# A comparison of surface energy, work function, mean nearest-neighbour distance and density of states near the Fermi level for films that contain nitrogen

This table gives calculated values of the surface energy, work function, mean nearest-neighbour distance and density of states near the Fermi level for 8 films that contain nitrogen, with every calculation done in CP2K at the LDA level.

```
crystal       crystal structure    film  surface energy (J/m²)  work function (eV)  mean nearest-neighbour distance (Å)  DOS within 0.2 eV of the Fermi level (states/eV per atom)
ScTiN2(010)                Pmmn   6.6 Å                   1.60                3.06                                 2.08                                                      0.301
V2CN(110)                P4/mmm   6.2 Å                   1.74                4.42                                 1.97                                                      0.831
ZrN(001)              rock salt  11.4 Å                   1.81                2.70                                 2.22                                                      0.340
TiN(001)              rock salt   8.5 Å                   1.82                3.11                                 2.01                                                      0.498
Ti4CN(100)                I-4m2   4.2 Å                   2.26                3.69                                 2.04                                                      0.803
Ti2N(001)              I4_1/amd  11.1 Å                   2.37                3.75                                 2.02                                                      0.613
VMoN2(10-10)              P-3m1   9.6 Å                   2.69                4.89                                 2.01                                                      0.491
VN(11-20)               WC type   5.4 Å                   3.96                4.45                                 1.93                                                      0.744
```

At 2.22 Å, the mean nearest-neighbour distance of ZrN(001) is the largest in the table, whereas VN(11-20) has the smallest mean nearest-neighbour distance, with 1.93 Å. The work function and the mean nearest-neighbour distance appear to be inversely linked, since a larger work function generally comes with a smaller mean nearest-neighbour distance in this set. When Ti2N(001) and TiN(001) are compared, the tendency is reversed: Ti2N(001) has the larger work function, 3.75 eV against 3.11 eV, yet its mean nearest-neighbour distance is larger, 2.02 Å against 2.01 Å.